The table lists the mean nearest-neighbour distance and work function of 14 films with (110) faces. All values were calculated with LDA in CP2K.

| crystal | crystal structure | film | mean nearest-neighbour distance (Å) | work function (eV) |
|---|---|---|---|---|
| Sc3In2S5(110) | – | 9 Å, In at the surface | 2.56 | 3.930 |
| Sn(110) | I4_1/amd | 16.5 Å | 2.96 | 4.577 |
| Al2NiCu(110) | P4/mmm | 8.2 Å | 2.43 | 4.862 |
| GeSn2(110) | – | 12 Å, Ge at the surface | 2.83 | 4.581 |
| Mo(110) | bcc | 6.7 Å | 2.63 | 5.260 |
| CoNiMo2(110) | Pmmm | 6.5 Å | 2.52 | 5.382 |
| ZrAlC2(110) | P4/mmm | 4.6 Å | 2.12 | 4.437 |
| MgNi(110) | CsCl type | 8.5 Å | 2.51 | 3.757 |
| InBi(110) | zinc blende | 7.1 Å | 2.88 | 4.466 |
| ZnCo2Ge(110) | Heusler | 4.0 Å | 2.41 | 4.884 |
| Si2Sn(110) | I4_1/amd | 8.7 Å | 2.46 | 4.819 |
| Ti2AlMo(110) | Heusler | 11.1 Å | 2.63 | 4.674 |
| TiMoSi4(110) | F222 | 8.1 Å | 2.46 | 4.524 |
| Co(110) | fcc | 3.7 Å | 2.28 | 4.197 |

Of all entries, the work function of CoNiMo2(110) is largest (5.382 eV). That of MgNi(110) is smallest (3.757 eV). For these crystals, the mean nearest-neighbour distance cannot be told from the work function. No clear relation is found.